### Crystals that contain palladium: degree of spin polarisation near the Fermi level, density of states near the Fermi level and maximum atomic spin moment from calculation

The degree of spin polarisation near the Fermi level, density of states near the Fermi level and maximum atomic spin moment shown for these 10 crystals that contain palladium are calculated values, obtained with PBE in FLEUR MaX-R8.1. All geometries had first been relaxed with PBEsol, a different method from the one used here.

| crystal | structure | degree of spin polarisation (%) | DOS within 0.2 eV of the Fermi level (states/eV per atom) | max. spin moment of an atom (μB) |
|---|---|---|---|---|
| FeCoPd | Pmm2 | 61 | 0.691 | 2.9 |
| Mn2FePd3 | Pmmm | 58 | 0.702 | 3.7 |
| MnFePd6 | Fm-3m | 20 | 0.794 | 3.8 |
| FePd | R-3m | 68 | 0.841 | 2.9 |
| AlFeCo3Pd3 | P-4m2 | 57 | 0.887 | 3.0 |
| Co6Pd | C2/m | 73 | 1.028 | 1.8 |
| Co3PdPt2 | P4/mmm | 68 | 1.098 | 1.9 |
| MnNi6Pd | P4/mmm | 30 | 1.393 | 3.0 |
| NiPd | P4/mmm | 74 | 1.580 | 0.8 |
| Ni2Pd | P-3m1 | 76 | 1.615 | 0.8 |

Those that contain iron, 5 in all, reach a mean maximum atomic spin moment of 3.3 μB, while the remaining crystals average 1.7 μB. In most rows, degree of spin polarisation near the Fermi level and maximum atomic spin moment pull in opposite directions: a higher degree of spin polarisation near the Fermi level usually comes with a smaller maximum atomic spin moment. Mn2FePd3 and MnNi6Pd do not fit the pattern. The degree of spin polarisation near the Fermi level of Mn2FePd3, 58 %, is higher than that of MnNi6Pd, 30 %, but its maximum atomic spin moment is larger: 3.7 μB versus 3.0 μB.